# Formation energy and minimum direct gap of crystals of three elements

We calculate the formation energy and minimum direct gap of 11 crystals of three elements with PBEsol, running Quantum ESPRESSO 7.5, and collect the results in this table. The mean atomic mass column needs only the formula of each crystal, not a calculation.

```
crystal      structure  formation energy (eV/atom)  mean atomic mass (u)  minimum direct gap (eV)
MgHf2O5           Cmcm                      −3.400                  57.7                      4.9
NaClF2            R-3m                      −1.532                  24.1                      3.4
Zr3GeO8           R-3m                      −2.880                  39.5                      2.3
TaAsO4          Pmn2_1                      −2.041                  53.3                      2.2
LiNbCl6            R-3                      −1.454                  39.1                      2.2
Li2Sn2O5          Ccc2                      −1.663                  36.8                      2.0
MgZnO2              C2                      −2.061                  30.4                      1.9
GaSbO4            C2/m                      −1.518                  42.6                      1.5
ScCoTe    half-Heusler                      −0.820                  77.2                      1.3
Pb5Te4S         I4/mmm                      −0.378                 157.8                      0.3
Ga2PN           Pmc2_1                      −0.342                  46.1                      0.2
```

Crystals with a larger minimum direct gap mostly have a lower formation energy. Compare NaClF2 with MgZnO2: NaClF2 has a larger minimum direct gap (3.4 eV against 1.9 eV), and still its formation energy is higher (−1.532 eV/atom against −2.061 eV/atom). For the 6 crystals that contain oxygen, the formation energy averages −2.260 eV/atom, compared with −0.905 eV/atom for the rest.